Computed work function, surface energy and density of states near the Fermi level of selected films with (110) faces

The work function, surface energy and density of states near the Fermi level given here for 14 films with (110) faces are calculated values (r2SCAN+D3(BJ), the unnamed code).

| crystal | crystal structure | film | work function (eV) | surface energy (J/m²) | DOS within 0.2 eV of the Fermi level (states/eV per atom) |
|---|---|---|---|---|---|
| AgSe(110) | zinc blende | 10.5 Å | 6.041 | 0.46 | 0.83 |
| IrO2(110) | rutile | 12.6 Å | 6.030 | 2.02 | 0.54 |
| TiSi2(110) | Fddd | 6.2 Å | 4.890 | 2.51 | 0.44 |
| TiAlCu2(110) | Heusler | 6.3 Å | 4.602 | 2.39 | 0.79 |
| LiAl(110) | Fd-3m | 11.2 Å | 4.104 | 1.00 | 0.22 |
| TaC(110) | rock salt | 11.0 Å | 4.011 | 3.93 | 0.34 |
| Zr4AgAu(110) | P4/mmm | 4.6 Å | 4.002 | 1.99 | 1.23 |
| Ti4Al5Ag(110) | P4/mmm | 4.0 Å | 3.980 | 1.94 | 1.35 |
| HfCd(110) | P4/nmm | 4.3 Å | 3.782 | 1.65 | 0.96 |
| TiMoN(110) | I4_1md | 7.4 Å | 3.440 | 3.41 | 0.77 |
| LiAg(110) | CsCl type | 8.9 Å | 3.401 | 0.97 | 0.29 |
| Zr3Si(110) | P4_2/n | 7.7 Å | 3.364 | 2.13 | 0.91 |
| TaNbC2(110) | P4/mmm | 4.5 Å | 3.251 | 2.17 | 0.37 |
| LaSe(110) | rock salt | 8.5 Å | 2.308 | 1.15 | 0.69 |

Sorting the crystals by surface energy does not produce any clear ordering in density of states near the Fermi level. Of the crystals in the table, TaC(110) has the highest surface energy (3.93 J/m²) and AgSe(110) the lowest surface energy (0.46 J/m²). For the 4 crystals that contain silver, the mean surface energy is 1.34 J/m². For the remaining crystals it is 2.24 J/m².